For 7 crystals of space group P3m1 I calculated the longitudinal speed of sound, Poisson's ratio and shear modulus with PET-OMat-S, using UPET 0.3.1. The results are in the table below.

| crystal | longitudinal speed of sound (km/s) | Poisson's ratio | shear modulus (GPa) |
|---|---|---|---|
| Li18Si5Ge3 | 6.059 | 0.200 | 28 |
| Al4CoCu3 | 5.410 | 0.343 | 38 |
| MnCrSbP | 4.048 | 0.219 | 39 |
| Al3CoNiAg | 5.588 | 0.336 | 49 |
| HfNbCrN3 | 6.245 | 0.293 | 110 |
| ZrHfRuN3 | 6.479 | 0.278 | 133 |
| VMoC2 | 8.904 | 0.262 | 184 |

Of all entries, VMoC2 has the highest shear modulus, at 184 GPa, and Li18Si5Ge3 has the lowest, at 28 GPa. As a rule, the higher the shear modulus, the higher the longitudinal speed of sound, although the trend is not strict. MnCrSbP does not fit the trend. Compared with Li18Si5Ge3, its shear modulus is higher (39 GPa against 28 GPa), while its longitudinal speed of sound is lower (4.048 km/s against 6.059 km/s). Keep in mind that some of these crystals exist only on paper. Whether all of them can be made is not something these calculations show.